Summary of distance to the site's neighbours and change in volume per atom for point defects in crystals that contain indium

The distance to the site's neighbours and change in volume per atom of 10 point defects in crystals that contain indium were calculated with UPET at the PET-OMat-S level and are collected in the table.

```
crystal      crystal structure                      defect  mean distance to neighbours (Å)  change in volume (%)
In7Sb5As2                  R3m                    14.3% Pb                             2.87                 2.727
InP                   wurtzite                    12.5% Ge                             2.63                 1.917
AlGa2In3Sb6                 Cm  Sn-doped, cell of 24 atoms                             2.88                 0.814
In3TlN4                   P3m1  Hg-doped, cell of 32 atoms                             2.31                 0.655
AlInHgSe2S2                 C2  Sb-doped, cell of 35 atoms                             2.73                 0.577
Al3Ga2InN6                  Cm  Zn-doped, cell of 36 atoms                             2.04                 0.525
Ga5In2P7                   R3m                      20% Zn                             2.40                −0.476
Al4InSb5                   R3m  Ge-doped, cell of 30 atoms                             2.55                −1.491
In2O3                     Ia-3  Ga-doped, cell of 40 atoms                             2.07                −1.584
LiTi2InO6                   R3  Al-doped, cell of 40 atoms                             1.99                −2.989
```

The largest change in volume per atom belongs to In7Sb5As2 with 14.3% Pb (2.727 %), the smallest change in volume per atom to Al-doped LiTi2InO6 (−2.989 %). Crystals with a larger change in volume per atom tend to have a larger distance to the site's neighbours as well. The tendency does not hold for Hg-doped In3TlN4 against Ge-doped Al4InSb5: the change in volume per atom is larger for Hg-doped In3TlN4 (0.655 % against −1.491 %), whereas its distance to the site's neighbours is smaller (2.31 Å against 2.55 Å).